# Crystals that contain oxygen: formation energy and mean nearest-neighbour distance

The table lists the formation energy and mean nearest-neighbour distance of 14 crystals that contain oxygen, all calculated with SevenNet-0 in SevenNet 0.13.0.

| crystal | structure | formation energy (eV/atom) | mean nearest-neighbour distance (Å) |
|---|---|---|---|
| KScZr2O6 | I-42m | -3.0273 | 2.1840 |
| MgAs2O6 | P-42_1m | -1.4788 | 1.8067 |
| Sr2ZrSnO6 | Fm-3m | -2.7491 | 2.2405 |
| SiCO4 | F-43m | -1.7385 | 1.4161 |
| Zr3HfO8 | R-3m | -3.3592 | 2.2124 |
| Ge2N2O | Cmc2_1 | -0.5946 | 1.8037 |
| LiCuO2 | C2/m | -1.1193 | 1.9158 |
| TaNbO4 | Pmmm | -2.5493 | 2.0239 |
| Th4SeS3O4 | I4mm | -3.0278 | 2.6154 |
| HfSn3O8 | P2 | -2.1416 | 2.0588 |
| Ca2TaInO6 | P4/mmm | -2.5263 | 2.1397 |
| MgGaInO4 | R3m | -2.0425 | 2.0089 |
| LuClO | P4/nmm | -3.1313 | 2.4492 |
| Ti3GeO8 | C2 | -2.7025 | 1.7899 |

On the whole, the formation energy is lower where the mean nearest-neighbour distance is larger. The tendency fails for MgGaInO4 relative to Ti3GeO8: the mean nearest-neighbour distance is larger for MgGaInO4 (2.0089 Å, as against 1.7899 Å), whereas the formation energy is higher (-2.0425 eV/atom, as against -2.7025 eV/atom). Th4SeS3O4 shows the largest mean nearest-neighbour distance in the table (2.6154 Å), SiCO4 the smallest (1.4161 Å).